### Crystals of space group I4_1/amd: calculated minimum optical phonon frequency, mean nearest-neighbour distance, effective electron mass and density

For 7 crystals of space group I4_1/amd, the minimum optical phonon frequency, mean nearest-neighbour distance, effective electron mass and density given below were obtained from PBE calculations performed with CP2K.

```
crystal	min. optical phonon at Γ (cm⁻¹)	mean nearest-neighbour distance (Å)	electron mass (mₑ)	density (g/cm³)
HfTiS4	-38.1	2.2903	0.759	4.4
HfTiSe4	-30.6	2.4198	0.698	5.7
WPbO4	49.4	1.9208	0.885	7.0
YTaO4	84.5	1.9194	0.586	6.2
TiO2	108.3	1.9480	0.588	3.8
HfO2	112.8	2.0571	0.609	8.3
SnO2	139.0	2.0999	0.168	5.8
```

The largest effective electron mass in the table is that of WPbO4, at 0.885 mₑ, whereas SnO2, at 0.168 mₑ, has the smallest. The effective electron mass tends to be smaller where the minimum optical phonon frequency is higher, although the trend is not strict. An exception is HfO2: its minimum optical phonon frequency (112.8 cm⁻¹) is higher than that of YTaO4 (84.5 cm⁻¹), yet its effective electron mass (0.609 mₑ) is larger than that of YTaO4 (0.586 mₑ). Negative entries in the table of phonon frequencies are to be read as imaginary frequencies, and their presence shows that the structure in question is not stable as given.